Band gap and lattice parameter a in crystals of space group P-4m2 that contain tellurium

This table gives calculated values of the band gap and lattice parameter a for 13 crystals of space group P-4m2 that contain tellurium. The calculations were carried out with r2SCAN in VASP 6.6.1. Unlike the other columns, the mean atomic mass is not calculated but is fixed by the chemical formula.

\begin{tabular}{lrrr}
\hline
crystal & mean atomic mass (u) & band gap (eV) & a (Å) \\
\hline
Hg6Te5S & 156 & 0.0 & 4.5916 \\
AgBi3As2Te2 & 142 & 0.0 & 5.0111 \\
Hg2TeS & 140 & 0.0 & 4.4395 \\
TlCuTe2 & 131 & 0.0 & 4.4751 \\
NaIn3Sb2Te2 & 108 & 0.5 & 4.6088 \\
In3AgAs2Te2 & 107 & 0.0 & 4.4149 \\
MgCdTe2 & 98 & 2.0 & 4.6114 \\
Y3AgAs2Te2 & 97 & 1.3 & 5.1711 \\
In3AgP2Te2 & 96 & 0.3 & 4.3230 \\
NaIn3P2Te2 & 86 & 0.7 & 4.3120 \\
MgCu2Te2 & 81 & 0.2 & 4.6026 \\
Zn2TeS & 73 & 1.4 & 4.0844 \\
Cs2K3CuTeO2 & 67 & 1.1 & 5.7655 \\
\hline
\end{tabular}

The band gap does not follow the lattice parameter a in any evident way here.